Using MACE 0.3.16 and MACE-MPA-0, we calculated the distance to the site's neighbours and change in volume per atom of 10 point defects in crystals that contain arsenic, and the table that follows lists them for each crystal.

```
crystal     crystal structure                                             defect  mean distance to neighbours (Å)  change in volume (%)
BeSnAsP                    Cc                          B-doped, cell of 32 atoms                             2.11                  −1.5
CuAsS                    Pnma                         Co-doped, cell of 24 atoms                             2.23                  −1.0
InAs              zinc blende                                            3.7% Re                             2.44                  −1.0
K3Ag3As2                 R-3m                          S-doped, cell of 32 atoms                             2.49                  −0.1
Nb4AsP3                  Pmm2      25% Zr, −2% biaxial strain in the (001) plane                             2.61                   2.7
AlIn7As6P2                 Pm                                           8.33% Ge                             2.64                   0.1
Ga5InAs6                   Pm                                           4.17% Sn                             2.67                   1.0
Ga3SbAsP                 Imm2                                           6.67% Pb                             2.80                   2.5
In2SbAs                   R3m                         Te-doped, cell of 28 atoms                             2.93                   0.6
AlCuAsBr           I2_12_12_1  12.5% Pb, −1.6% biaxial strain in the (001) plane                             3.01                   2.5
```

- Of all the crystals here, Nb4AsP3 with 25% Zr has the largest change in volume per atom (2.7 %), while B-doped BeSnAsP has the smallest (−1.5 %).
- Crystals with a larger change in volume per atom tend to have a larger distance to the site's neighbours as well.
- You can see an exception in Nb4AsP3 with 25% Zr and Te-doped In2SbAs: Nb4AsP3 with 25% Zr has the larger change in volume per atom of the two, 2.7 % compared with 0.6 %, and still its distance to the site's neighbours (2.61 Å) is smaller than that of Te-doped In2SbAs (2.93 Å).